Work function and density of states near the Fermi level for films that contain silicon

This table collects calculated work function and density of states near the Fermi level for 8 films that contain silicon, obtained with rev-vdW-DF2 as implemented in VASP 6.6.1. With PBEsol, the crystal structures had been relaxed prior to the calculations reported here.

| crystal | crystal structure | film | work function (eV) | DOS within 0.2 eV of the Fermi level (states/eV per atom) |
|---|---|---|---|---|
| LaMnSi(100) | P4/nmm | 10.0 Å | 3.110 | 0.81 |
| HfTaSi(010) | Ima2 | 12.6 Å | 3.764 | 0.80 |
| Co2CuAuSi4(010) | – | 11 Å, Au at the surface | 4.515 | 0.53 |
| SiSn3(110) | I-42d | 5.6 Å | 4.306 | 0.51 |
| CoCuSi2(010) | – | 11 Å, Cu at the surface | 4.225 | 0.50 |
| Mn2Fe5Si7(110) | – | 14 Å, Mn at the surface | 5.012 | 0.48 |
| FeSi(110) | – | 14 Å, Fe at the surface | 5.157 | 0.38 |
| Fe5Ru2Si7(110) | – | 14 Å, Ru at the surface | 5.092 | 0.28 |

- The density of states near the Fermi level ranges from 0.28 states/eV per atom for Fe5Ru2Si7(110) to 0.81 states/eV per atom for LaMnSi(100).
- Across the table, work function and density of states near the Fermi level tend to move in opposite directions: where the work function is larger, the density of states near the Fermi level is mostly lower.
- This does not hold for Co2CuAuSi4(010) and CoCuSi2(010). The work function of Co2CuAuSi4(010) is larger (4.515 eV against 4.225 eV), while its density of states near the Fermi level is higher (0.53 states/eV per atom against 0.50 states/eV per atom).